## Crystals that contain yttrium: calculated band gap and formation energy

Calculations with PBEsol in Quantum ESPRESSO provided the band gap and formation energy of the 18 crystals that contain yttrium listed here.

\begin{tabular}{lrr}
\hline
crystal & band gap (eV) & formation energy (eV/atom) \\
\hline
La3Y (Cu3Au type) & 0.00 & 0.01 \\
Y6FeCu3 (P-6) & 0.00 & -0.03 \\
YIn3 (Cu3Au type) & 0.00 & -0.49 \\
YHfCu2Si4 (P4mm) & 0.00 & -0.51 \\
YRu3Si2 (P6/mmm) & 0.00 & -0.67 \\
YScV2Si4S4 (I4mm) & 0.00 & -0.93 \\
Y3ScGa2N6 (C2/m) & 0.84 & -1.23 \\
NaY3TeSeS3 (P-6) & 1.32 & -1.34 \\
Y2Sc3In2N7 (R3m) & 0.81 & -1.36 \\
Y3Sc6GaN10 (Pm) & 0.25 & -1.77 \\
Ba2YScSe5 (Cmc2\_1) & 1.30 & -1.93 \\
YSc2N3 (P2/m) & 0.00 & -1.96 \\
YSc6N7 (R-3m) & 0.00 & -2.05 \\
Y2S3 (P-3m1) & 1.61 & -2.06 \\
La2YAu3O6 (C2/m) & 2.48 & -2.21 \\
Y2CuAgO4 (P-6m2) & 2.26 & -2.37 \\
YScO3 (P6\_3/mmc) & 3.23 & -3.64 \\
RbYF4 (R-3m) & 7.06 & -3.71 \\
\hline
\end{tabular}

The highest formation energy belongs to La3Y (0.01 eV/atom). The lowest belongs to RbYF4 (−3.71 eV/atom). As a tendency, the band gap is smaller for the crystals with a higher formation energy.

The tendency fails for Y3ScGa2N6 and YSc6N7. Although Y3ScGa2N6 has the higher formation energy, −1.23 eV/atom against −2.05 eV/atom, its band gap of 0.84 eV is larger than the 0.00 eV of YSc6N7. With nearly equal formation energy, −3.64 eV/atom for YScO3 and −3.71 eV/atom for RbYF4, the two crystals still differ clearly in band gap, 3.23 eV compared with 7.06 eV. Whether every crystal listed here can be synthesized is not established by these calculations. Some are known only as hypothetical structures.